## Computed longitudinal speed of sound and elastic constant C11 for crystals that contain tin

The table that follows reports the longitudinal speed of sound and elastic constant C11 of 17 crystals that contain tin, each calculated with SevenNet-l3i5 in SevenNet.

| crystal | structure | longitudinal speed of sound (km/s) | C11 (GPa) |
|---|---|---|---|
| HfSi2SnO8 | I-4m2 | 7.291 | 367.23 |
| Sr3Zr2SnO9 | P4/mmm | 7.010 | 303.54 |
| Ba2TiSnO6 | Fm-3m | 6.519 | 257.48 |
| GeSn2N4 | I-42d | 5.776 | 208.31 |
| Sc2CdSnO6 | P-6m2 | 5.683 | 209.53 |
| Si3Sn | P-4m2 | 5.489 | 113.04 |
| ZrSnPb2O6 | P4/mmm | 5.477 | 246.91 |
| CdSnO3 | R32 | 5.338 | 213.84 |
| Sn3N4 | P6_3/m | 5.216 | 145.80 |
| In2CdSnO6 | P-6m2 | 4.780 | 180.96 |
| Mn6GeSn | P4/mmm | 4.765 | 188.60 |
| Zr5AgSn3 | P6_3/mcm | 4.559 | 171.95 |
| InAg9SnSb | P4mm | 3.108 | 93.04 |
| CuAgSn3 | P3m1 | 2.990 | 70.90 |
| PtSn | CsCl type | 2.959 | 120.92 |
| SnO2 | P3_221 | 2.303 | 22.04 |
| SnTe2 | Fd-3m | 2.077 | 22.27 |

Crystals with a higher longitudinal speed of sound tend to have a higher elastic constant C11 as well. An exception is Si3Sn: its longitudinal speed of sound is higher than that of Mn6GeSn (5.489 km/s against 4.765 km/s), yet its elastic constant C11 is lower (113.04 GPa against 188.60 GPa). Another case that runs against the trend involves GeSn2N4 and ZrSnPb2O6. Although the longitudinal speed of sound of GeSn2N4 is higher (5.776 km/s versus 5.477 km/s), its elastic constant C11 (208.31 GPa) is lower than that of ZrSnPb2O6 (246.91 GPa). The mean longitudinal speed of sound is 3.552 km/s among the 3 crystals that contain silver and 5.049 km/s among the rest. It should be kept in mind that the calculations say nothing about whether each of these crystals can actually be made, and some are known only on paper.